## Calculated mean nearest-neighbour distance, formation energy and density of crystals of three elements

The mean nearest-neighbour distance, formation energy and density of 12 crystals of three elements in this table come from PBEsol calculations in the unnamed code. The atomic mass column is taken from the chemical formula alone.

| crystal | structure | mean nearest-neighbour distance (Å) | mean atomic mass (u) | formation energy (eV/atom) | density (g/cm³) |
|---|---|---|---|---|---|
| GaInSb2 | R-3m | 2.893 | 107.0 | 0.022 | 7.0 |
| TiTaRu2 | P4/mmm | 2.660 | 107.7 | -0.533 | 12.1 |
| GeTe2O6 | P2_1/c | 1.895 | 47.1 | -1.288 | 5.3 |
| BaTiS4 | C2/c | 2.319 | 52.2 | -1.363 | 3.2 |
| Pd2SiGe | P2_1/m | 2.451 | 78.4 | -0.567 | 8.6 |
| Mg5ZnO6 | Cm | 2.009 | 23.6 | -2.489 | 3.5 |
| Ta5Cr5N12 | P321 | 2.036 | 60.6 | -0.875 | 10.3 |
| Ta6CN2 | P-31m | 2.151 | 125.1 | -0.919 | 15.7 |
| ZrHf3Se8 | Amm2 | 2.652 | 104.9 | -1.046 | 7.6 |
| Cd4Bi2O | I4/mmm | 2.502 | 126.2 | -0.133 | 9.1 |
| NiAu2Sn | P4/mmm | 2.809 | 142.8 | -0.015 | 14.5 |
| Ni2TeSe | P-6m2 | 2.521 | 81.0 | -0.234 | 8.3 |

Density ranges from 3.2 g/cm³ for BaTiS4 to 15.7 g/cm³ for Ta6CN2. Crystals with a higher mean atomic mass mostly have a higher density as well. GaInSb2 does not fit this trend. Its mean atomic mass is higher than that of Ta5Cr5N12 (107.0 u against 60.6 u), yet its density is lower (7.0 g/cm³ against 10.3 g/cm³). GaInSb2 is less dense than Ta5Cr5N12 because its atoms take up more room (25.3 Å³ against 9.8 Å³ per atom). This more than offsets their greater mass. ZrHf3Se8 is also an exception. Its mean atomic mass is higher than that of Pd2SiGe (104.9 u against 78.4 u), yet its density is lower (7.6 g/cm³ against 8.6 g/cm³). Density is mean atomic mass over volume per atom. For ZrHf3Se8 the mass is larger, but the volume, 23.0 Å³ against 15.2 Å³ for Pd2SiGe, is larger still. So ZrHf3Se8 is less dense. Mean density: 12.7 g/cm³ for the 3 crystals that contain tantalum, 7.5 g/cm³ for the rest.